Calculations with PET-OMat-S in UPET provide the maximum shift of a host atom and defect formation energy of the 9 point defects in crystals that contain antimony compiled below.

```
crystal    crystal structure                                      defect  max. shift of a host atom (Å)  defect formation energy (eV)
In4SbAs3                  Cm            H interstitial, cell of 33 atoms                          0.572                           0.8
InAlSb2                 P3m1         In-on-Al antisite, cell of 36 atoms                          0.134                           0.0
SbTeCl                     –  Te-on-Cl antisite, sheet, cell of 36 atoms                          0.166                           1.6
FeSb3                   Im-3                Sb vacancy, cell of 31 atoms                          0.374                           2.1
PdSb2                   Pa-3           Sb interstitial, cell of 25 atoms                          1.297                           2.8
CoSbS                  P2_13          S-on-Sb antisite, cell of 24 atoms                          0.193                           0.4
GaSb                wurtzite           Sb interstitial, cell of 37 atoms                          2.349                           2.5
Ga2SbAs                P-4m2           Sb interstitial, cell of 33 atoms                          1.448                           2.7
In4SbAs2P               Cmmm            P interstitial, cell of 33 atoms                          0.474                           0.6
```

The smallest maximum shift of a host atom in the table is that of the In-on-Al antisite in InAlSb2 (0.134 Å), and the largest maximum shift of a host atom is that of the Sb interstitial in GaSb (2.349 Å). The data show a tendency for the defect formation energy to be higher in crystals whose maximum shift of a host atom is larger. Comparing the H interstitial in In4SbAs3 with the Sb vacancy in FeSb3 gives a counterexample. The maximum shift of a host atom of the H interstitial in In4SbAs3 (0.572 Å) exceeds that of the Sb vacancy in FeSb3 (0.374 Å), while the defect formation energy of the H interstitial in In4SbAs3 (0.8 eV) is lower than that of the Sb vacancy in FeSb3 (2.1 eV).

All defects are taken as neutral. Their energies are given for atoms exchanged with the pure elements.